**Calculated bulk modulus and elastic constant C13 for crystals of space group P3m1**

Each of the 6 crystals of space group P3m1 in the table was calculated with PET-MAD-S 1.6 in UPET, and the table gives the resulting bulk modulus and elastic constant C13.

```
crystal,bulk modulus (GPa),C13 (GPa)
Cd2PCl,33,16
AlGaAg2Te4,43,29
Ga2In2SbAsP2,58,31
YGa2InN4,143,95
Al3CuIrMo3,164,99
TaW2Mo2C5,292,136
```

In elastic constant C13, the table spans from Cd2PCl, at 16 GPa, up to TaW2Mo2C5, at 136 GPa. Ranking the table by bulk modulus or by elastic constant C13 gives the same sequence of crystals in every position.